# Calculated band gaps of crystals of space group P-3m1

For 13 crystals of space group P-3m1, we collect here the band gaps as calculated with HSE06@PBE using GPAW. The geometries were taken from an earlier relaxation carried out with r2SCAN+D3(BJ). The mean atomic mass in the table requires no calculation, since it follows from the formula.

| crystal | mean atomic mass (u) | band gap (eV) |
|---|---|---|
| SiH | 14.5 | 2.7 |
| CaH2O2 | 14.8 | 6.1 |
| Al2SeS | 41.2 | 2.0 |
| Zr2HfS6 | 61.5 | 1.9 |
| GaInS2 | 62.2 | 1.9 |
| Ga2SeS | 62.6 | 2.1 |
| HfSn2S6 | 67.6 | 2.1 |
| Sn3Se4S2 | 81.8 | 1.3 |
| WMoSe2S2 | 83.6 | 0.9 |
| In2SeS | 85.2 | 1.3 |
| HfSn4Se10 | 96.2 | 1.2 |
| WSeS | 98.3 | 1.3 |
| ZrHf4Se10 | 106.3 | 1.2 |

- Of all entries, CaH2O2 shows the largest band gap, 6.1 eV, and WMoSe2S2 the smallest, 0.9 eV.
- The mean atomic mass and the band gap tend to run counter to each other, with a higher mean atomic mass generally accompanied by a smaller band gap.
- HfSn2S6 does not fit this tendency: its mean atomic mass is higher than that of Zr2HfS6 (67.6 u against 61.5 u), yet its band gap is larger (2.1 eV against 1.9 eV).
- We see a further exception when comparing WSeS with WMoSe2S2. The mean atomic mass is higher for WSeS than for WMoSe2S2 (98.3 u and 83.6 u), whereas the band gap of WSeS, 1.3 eV, is larger than the 0.9 eV of WMoSe2S2.